# Crystals that contain sulfur compared by density and band gap

For 8 crystals that contain sulfur, we calculated the density and band gap with PBE+D3(BJ), using VASP 6.6.1, and collect the results here. Mean atomic masses come from the chemical formulas, not from the calculations.

| crystal | structure | mean atomic mass (u) | density (g/cm³) | band gap (eV) |
|---|---|---|---|---|
| Pt4TeSe3S4 | P3m1 | 106 | 9.069 | 0.000 |
| TiSnTe2S2 | Pm | 81 | 5.330 | 0.000 |
| Sn2SeS3 | P2_1/m | 69 | 4.900 | 0.803 |
| NbMoSe2S2 | Pm | 68 | 5.951 | 0.000 |
| AlGa4InSe3S3 | Cm | 63 | 4.404 | 1.063 |
| SiSnSe2S2 | P2/m | 61 | 4.622 | 0.470 |
| TiSn3S8 | P-3m1 | 55 | 4.252 | 0.418 |
| AlGa2InS4 | P3m1 | 51 | 3.774 | 1.050 |

Crystals with a larger band gap tend to have a lower density. Compare Sn2SeS3 and TiSn3S8: Sn2SeS3 has the larger band gap, 0.803 eV against 0.418 eV, yet its density of 4.900 g/cm³ is higher than the 4.252 g/cm³ found for TiSn3S8.